**A table of crystals of space group P3m1 with their Debye temperature and mean nearest-neighbour distance**

We start from a table of 13 crystals of space group P3m1. The columns give the Debye temperature and mean nearest-neighbour distance, which were obtained from PET-OMat-S calculations run in UPET 0.3.1.

| crystal | elastic Debye temperature (K) | mean nearest-neighbour distance (Å) |
|---|---|---|
| TaCr2CN2 | 719 | 2.0765 |
| MgZnHgTe3 | 167 | 2.7581 |
| Al2InAsN2 | 435 | 2.0643 |
| Hg2TeSe | 137 | 2.7594 |
| MoSiC2 | 503 | 1.9314 |
| VMoAs2 | 462 | 2.5235 |
| Zr4Ta2CN5 | 509 | 2.2824 |
| SiC2 | 1242 | 1.7245 |
| AlIn2Sb2P | 234 | 2.6203 |
| Ta2Nb2CN3 | 621 | 2.2115 |
| SiSn2 | 249 | 2.6661 |
| Mg2HgTe2S | 184 | 2.6610 |
| HfSi2C3 | 505 | 1.9446 |

Comparing the columns, crystals with a larger mean nearest-neighbour distance mostly have a lower Debye temperature. An exception appears with TaCr2CN2 and MoSiC2. Although TaCr2CN2 has the larger mean nearest-neighbour distance (2.0765 Å against 1.9314 Å), its Debye temperature of 719 K is higher than the 503 K of MoSiC2. Some of the crystals in this list exist only on paper. Calculations of this kind do not settle whether all of them can be made.